# Formation energy and minimum direct gap across crystals of space group P-6m2

For 14 crystals of space group P-6m2 we calculated the formation energy and minimum direct gap with LDA in CP2K 2026.2, and the results are gathered in the table below.

| crystal | formation energy (eV/atom) | minimum direct gap (eV) |
|---|---|---|
| Y2ScAlO6 | −3.76 | 3.07 |
| Sc2GaInO6 | −2.84 | 2.66 |
| Al2GaInO6 | −2.28 | 2.11 |
| Ca2IBr3 | −2.08 | 3.22 |
| KCdCClO3 | −1.66 | 1.39 |
| BN | −1.57 | 4.33 |
| GaInBi2O6 | −1.51 | 1.72 |
| Y2GaInS6 | −1.40 | 0.33 |
| CrMoS4 | −1.01 | 0.76 |
| Cd3SnBr8 | −0.99 | 1.85 |
| GaInS2 | −0.68 | 0.94 |
| GaSe | −0.57 | 0.73 |
| ZnPbTe2 | −0.15 | 0.19 |
| BP | 0.01 | 0.69 |

Looking at the minimum direct gap, the values span from 0.19 eV for ZnPbTe2 to 4.33 eV for BN. Crystals with a higher formation energy mostly have a smaller minimum direct gap, although the trend is not strict. The tendency does not hold for BN and Sc2GaInO6. Although the formation energy of BN is higher (−1.57 eV/atom against −2.84 eV/atom), its minimum direct gap is larger than that of Sc2GaInO6 (4.33 eV against 2.66 eV). Whether all of these crystals can be made is not something these calculations can answer, and some of them exist only on paper.